Computed electron–phonon coupling constant and formation energy in crystals that contain nitrogen

Shown below are 17 crystals that contain nitrogen with their electron–phonon coupling constant and formation energy. All values were calculated with PBEsol using the unnamed code.

| crystal | structure | electron–phonon coupling λ | formation energy (eV/atom) |
|---|---|---|---|
| TaVN | P4/nmm | 0.378 | −0.99 |
| Zr3N | R-3c | 0.505 | −1.02 |
| HfTi2TaN4 | I-4m2 | 1.208 | −1.70 |
| ZrMoN2 | P312 | 0.623 | −1.07 |
| Hf3TiN4 | Pmmm | 0.771 | −1.87 |
| TiWN | Pmn2_1 | 0.436 | −0.97 |
| ZrTi3N4 | P-6m2 | 0.367 | −1.79 |
| ZrHf2WN4 | P3m1 | 0.834 | −1.39 |
| Ti3Al2MoN2 | P3m1 | 0.237 | −1.06 |
| TiTaN | P3m1 | 0.200 | −1.26 |
| Hf2AlN | P6_3/mmc | 0.300 | −1.17 |
| ZrHfTi2N4 | Pmm2 | 0.325 | −1.80 |
| HfTaN2 | P6_3/mmc | 1.265 | −1.49 |
| ZrTiN2 | R3m | 0.488 | −1.50 |
| TiTaN | P4/nmm | 0.404 | −0.90 |
| Zr2NbCN2 | P3m1 | 0.861 | −1.45 |
| ZrMoN2 | P-6m2 | 0.828 | −1.04 |

No consistent pattern links the electron–phonon coupling constant to the formation energy in these data.

These calculations say nothing about whether each crystal can be made, and some of the crystals exist only on paper.